Table of change in volume per atom and distance to the site's neighbours, point defects in crystals that contain mercury

Here are change in volume per atom and distance to the site's neighbours of 19 point defects in crystals that contain mercury. Every number comes from a PBE calculation in VASP 6.6.1.

```
crystal      crystal structure                      defect  change in volume (%)  mean distance to neighbours (Å)
BaHgGeSe4                 Ama2   B-doped, cell of 28 atoms                -1.958                           2.0765
ZnHgS2                      Cm                    11.1% Al                -0.720                           2.2996
CdHg2S3                   P3m1  Cu-doped, cell of 24 atoms                -3.305                           2.3413
ZnHgC2O6                   R-3  Bi-doped, cell of 40 atoms                 3.231                           2.4241
ZnHg2Te2Se               I-4m2                       10% P                -2.622                           2.4263
ZnHgTeS                    R3m                    14.3% As                -1.874                           2.4752
Zn5Hg3Se8                   Pm                    6.25% As                -0.346                           2.5009
ZnHgTeSe                  Pmm2  As-doped, cell of 32 atoms                -1.647                           2.5244
Cd5HgTe5S                 P3m1   P-doped, cell of 36 atoms                -2.086                           2.5263
ZnHg6Te6Se                 R3m                     16.7% P                -4.979                           2.5835
HgCdTe2                    R3m  Al-doped, cell of 28 atoms                -0.596                           2.6860
Zn5Hg3S8                  P3m1  Tl-doped, cell of 48 atoms                 0.847                           2.6971
Cd3HgTe4                   R3m                      25% As                -5.585                           2.6975
HgCdSe2                   P3m1  Sb-doped, cell of 36 atoms                 0.963                           2.7803
CdHgTeSe                   R3m  In-doped, cell of 28 atoms                 1.150                           2.7938
Cd5HgTe4Se2               P3m1  Bi-doped, cell of 36 atoms                 1.395                           2.8964
InHg                      R-3m                      25% Zn                -4.625                           3.0696
Ca3Hg3As2P                  P3  Ge-doped, cell of 27 atoms                -0.003                           3.0828
Mg6HgSn                 P4/mmm  Ga-doped, cell of 32 atoms                -0.994                           3.1116
```

Sorted by change in volume per atom, the distance to the site's neighbours values are scattered without a clear pattern. The largest change in volume per atom in the table belongs to Bi-doped ZnHgC2O6 (3.231 %), the smallest to Cd3HgTe4 with 25% As (-5.585 %).